# Calculated net spin moment per atom and formation energy of crystals that contain iron

This table holds 11 crystals that contain iron. For each one it gives the net spin moment per atom and formation energy, as calculated with PBE in VASP.

```
crystal,net moment per atom (μB),formation energy (eV/atom)
Mn15Fe8B6 (Fm-3m),0.7,-0.203
Zr2FeRu5B2 (P4/mbm),0.0,-0.512
Fe2Au3 (I4/mmm),1.2,0.110
Y3Fe4Os4C6 (Fmmm),0.0,0.032
MnFeP8 (Cc),0.1,-0.367
Ca11Zn4Fe2As12 (C2/m),0.0,-0.866
Fe3CoNi4Pt4 (Pmm2),1.3,-0.150
AlFe3Co4 (Im-3m),1.8,-0.193
Sr2HfFeO6 (Fm-3m),0.2,-2.657
Hf2FeCuO6 (R3),0.5,-2.338
Al2FeCu3 (Pnma),0.0,-0.142
```

For these crystals, the net spin moment per atom and the formation energy do not seem to be related. Fe2Au3 has the highest formation energy in the table, 0.110 eV/atom. Sr2HfFeO6 has the lowest, −2.657 eV/atom.